### Minimum direct gaps of crystals of space group P4/mmm that contain oxygen

The minimum direct gaps given here for 7 crystals of space group P4/mmm that contain oxygen came from G0W0@PBE calculations run in VASP 6.6.1. Relaxed structures were taken from prior PBE calculations. Mean atomic masses were taken from the formulas, not from the calculations.

```
crystal,minimum direct gap (eV),mean atomic mass (u)
BaSrTeO,2.05,92.14
BaSrSeO,2.69,79.98
BaCaSeO,2.89,68.09
BaSrSO,2.93,68.25
Ba2ZrSnO6,3.70,58.06
BaHf2SnO6,4.12,70.90
ZrHfO4,4.74,55.62
```

ZrHfO4 came out with the largest minimum direct gap (4.74 eV), while BaSrTeO had the smallest (2.05 eV). A higher mean atomic mass tended to go with a smaller minimum direct gap in this table. BaHf2SnO6 and BaCaSeO did not fit this. The mean atomic mass of BaHf2SnO6 was higher (70.90 u against 68.09 u), but its minimum direct gap, 4.12 eV, was larger than the 2.89 eV of BaCaSeO.